Crystals that contain fluorine: band gap and formation energy

Using VASP with PBEsol, the band gap and formation energy of 8 crystals that contain fluorine were calculated, and they are listed in the following table.

| crystal | band gap (eV) | formation energy (eV/atom) |
|---|---|---|
| K2PtF4 (I4/mmm) | 0.00 | −1.8988 |
| SmCoPF (P4/nmm) | 0.00 | −2.0983 |
| Rb2CuBiF6 (P4/mmm) | 0.00 | −2.1904 |
| LiNb4O5F (P4/mmm) | 0.00 | −2.3358 |
| Cs3CdPb2F9 (P-3m1) | 3.60 | −2.4925 |
| Cs3V2CrF12 (Amm2) | 0.00 | −2.8592 |
| CsRbZrF6 (P-3m1) | 6.96 | −3.4303 |
| BaF2 (Pnma) | 7.01 | −3.8980 |

K2PtF4 has the highest formation energy in the table, −1.8988 eV/atom, and BaF2 has the lowest, −3.8980 eV/atom. Crystals with a larger band gap mostly have a lower formation energy. Compared with Cs3V2CrF12, Cs3CdPb2F9 has a larger band gap (3.60 eV against 0.00 eV) but a higher formation energy (−2.4925 eV/atom against −2.8592 eV/atom), which runs against the trend.

Compared with measurements, band gaps from PBEsol are usually too small.